# Films with (010) faces and their ionisation energy, surface energy and band gap

The calculations used PBEsol in GPAW 26.7.0 and cover 7 films with (010) faces. For each, the table gives the ionisation energy, surface energy and band gap.

\begin{tabular}{lrrrrr}
\hline
crystal & crystal structure & film & ionisation energy (eV) & surface energy (J/m²) & band gap (eV) \\
\hline
CsBaI3(010) & Pnma & 5.2 Å & 6.4 & 0.138 & 4.1 \\
BaCSNCl(010) & P2\_1/m & 11.4 Å & 5.6 & 0.302 & 3.9 \\
YS2(010) & C2/m & 4.3 Å & 5.5 & 0.664 & 2.1 \\
Al5InAs3P3(010) & Cm & 17.9 Å & 5.3 & 0.848 & 0.9 \\
Si2CN4(010) & P2\_1/m & 5.5 Å & 6.0 & 1.014 & 2.4 \\
Y4InN5(010) & Immm & 9.7 Å & 3.6 & 1.051 & 0.7 \\
InAlN2(010) & Pna2\_1 & 6.6 Å & 5.6 & 1.866 & 1.3 \\
\hline
\end{tabular}

The ionisation energy is highest for CsBaI3(010) and lowest for Y4InN5(010). There is a tendency for the band gap to be larger where the ionisation energy is higher. A departure from this pattern appears for Si2CN4(010) and BaCSNCl(010). The ionisation energy is higher for Si2CN4(010) (6.0 eV) than for BaCSNCl(010) (5.6 eV), yet the band gap is smaller for Si2CN4(010) (2.4 eV) than for BaCSNCl(010) (3.9 eV). For the 3 crystals that contain indium, the mean ionisation energy is 4.8 eV. The remaining crystals average 5.9 eV.